The following table gives calculated values for 14 films that contain lanthanum. The electron affinity, minimum direct gap and ionisation energy were computed with HSE06, and all runs were performed with VASP. All calculations start from structures that had previously been relaxed with PBE.

| crystal | crystal structure | film | electron affinity (eV) | minimum direct gap (eV) | ionisation energy (eV) |
|---|---|---|---|---|---|
| LaVO4(100) | I4_1/amd | 11.3 Å | 3.68 | 4.59 | 8.021 |
| LaBO3(010) | P2_1/m | 10.3 Å | 2.00 | 5.49 | 7.492 |
| Ba2LaNbO6(010) | C2/m | 12.3 Å | 2.24 | 3.65 | 5.887 |
| Na2LaLuS4(010) | C2/m | 10.1 Å | 2.29 | 3.02 | 5.312 |
| LaLuO3(11-20) | P3m1 | 7.5 Å | 1.20 | 4.19 | 5.113 |
| LaCuO2(10-10) | R-3m | 6.7 Å | 3.80 | 1.31 | 5.107 |
| LaInCu2O4(010) | C2/m | 9.1 Å | 2.33 | 2.50 | 4.803 |
| LaCuSO(11-20) | P-6m2 | 4.0 Å | 1.50 | 3.24 | 4.732 |
| LaCuSeO(100) | P4/nmm | 8.1 Å | 1.91 | 2.38 | 4.295 |
| La2YSc3In3N9(010) | – | 7 Å, La at the surface | 1.73 | 2.40 | 3.876 |
| LaYSc2In2N6(110) | – | 10 Å, La at the surface | 2.15 | 1.31 | 3.432 |
| La2TeO2(101) | I4/mmm | 7.9 Å | 1.09 | 2.09 | 3.184 |
| La2Y3Sc5N10(100) | – | 8 Å, La at the surface | 2.26 | 0.43 | 2.696 |
| La2YSc2InN6(010) | – | 7 Å, La at the surface | 1.49 | 1.08 | 2.562 |

Among all entries, the minimum direct gap is largest for LaBO3(010), with 5.49 eV, and smallest for La2Y3Sc5N10(100), with 0.43 eV. Where the ionisation energy is higher, the minimum direct gap is usually larger too.

One departure from the trend concerns LaCuO2(10-10) and La2YSc3In3N9(010). With an ionisation energy of 5.107 eV, LaCuO2(10-10) lies above La2YSc3In3N9(010) at 3.876 eV, but its minimum direct gap, 1.31 eV, is smaller than that of La2YSc3In3N9(010), 2.40 eV. Although the ionisation energy of LaLuO3(11-20) (5.113 eV) is close to that of LaCuO2(10-10) (5.107 eV), their minimum direct gaps differ markedly, at 4.19 eV and 1.31 eV.